The table lists the volume per atom, density, Young's modulus and bulk modulus of 12 crystals that contain phosphorus, calculated with SevenNet-0 in SevenNet 0.13.0.

```
crystal     structure  volume per atom (Å³)  density (g/cm³)  Young's modulus (GPa)  bulk modulus (GPa)
In2SbP            R3m                31.383            5.058                  32.14               38.37
In3SbAsP         P3m1                30.690            5.159                  36.93               39.47
AlGa3Sb2P2       Pmm2                24.823            4.529                  54.66               56.25
In2AsP          P-4m2                27.742            5.021                  57.80               50.19
In2AsP         Pmn2_1                27.795            5.011                  58.78               49.55
GaInAsP        Pmn2_1                24.791            4.863                  62.47               56.46
Al2SbP          P-4m2                24.769            3.464                  65.72               68.09
Al3In5P8          R3m                24.163            3.878                  76.10               65.35
Al8SbP7            Cm                21.672            2.655                  86.56               81.90
AlBPN            P3m1                11.610            2.960                 112.72              124.51
FeCo2MoP2       P-62m                11.626            7.894                 123.61              180.58
Al6PN5             Cm                11.957            3.043                 178.55              152.02
```

The Young's modulus generally follows the bulk modulus. A higher bulk modulus usually comes with a higher Young's modulus, though not in every case. One counterexample is AlGa3Sb2P2, whose bulk modulus of 56.25 GPa is higher than that of In2AsP (Pmn2_1) (49.55 GPa), although its Young's modulus, 54.66 GPa, is lower than the 58.78 GPa of In2AsP (Pmn2_1). On average, the Young's modulus is 54.04 GPa for the 6 crystals that contain indium and 103.64 GPa for the rest.